# Crystals of three elements compared by net spin moment per atom, degree of spin polarisation near the Fermi level and density of states near the Fermi level

The table lists the net spin moment per atom, degree of spin polarisation near the Fermi level and density of states near the Fermi level of 10 crystals of three elements, calculated with OFR2 in VASP.

| crystal | structure | net moment per atom (μB) | degree of spin polarisation (%) | DOS within 0.2 eV of the Fermi level (states/eV per atom) |
|---|---|---|---|---|
| NiBiO3 | Imma | 0.19 | 44.2 | 0.21 |
| MgVN2 | P6_3/mmc | 0.21 | 61.6 | 0.24 |
| MnAu2Sn | Heusler | 1.06 | 38.1 | 0.28 |
| MnAg2Sn | Heusler | 1.05 | 30.8 | 0.29 |
| MnCo2Sn | Heusler | 1.26 | 74.4 | 0.34 |
| MnCo2Pb | Heusler | 1.29 | 46.0 | 0.40 |
| MnPd2Sn | Heusler | 1.05 | 12.6 | 0.42 |
| MnPt2Sn | Heusler | 1.04 | 18.3 | 0.47 |
| Ti3VN4 | Pm-3m | 0.16 | 30.3 | 0.56 |
| MnInCo2 | Heusler | 1.12 | 13.2 | 0.85 |

At 0.85 states/eV per atom, the density of states near the Fermi level of MnInCo2 is the highest. At 0.21 states/eV per atom, that of NiBiO3 is the lowest. Crystals with a higher degree of spin polarisation near the Fermi level mostly have a lower density of states near the Fermi level.

An exception: MnCo2Sn has a higher degree of spin polarisation near the Fermi level than NiBiO3 (74.4 % against 44.2 %), and still its density of states near the Fermi level of 0.34 states/eV per atom is higher than that of NiBiO3, 0.21 states/eV per atom. Compare MnCo2Pb with MnAu2Sn as well. The degree of spin polarisation near the Fermi level of MnCo2Pb is higher (46.0 % versus 38.1 %), while its density of states near the Fermi level is higher (0.40 states/eV per atom versus 0.28 states/eV per atom), which is another exception. MnAg2Sn and Ti3VN4 have nearly the same degree of spin polarisation near the Fermi level (30.8 % and 30.3 %), but their density of states near the Fermi level differs clearly: 0.29 states/eV per atom against 0.56 states/eV per atom.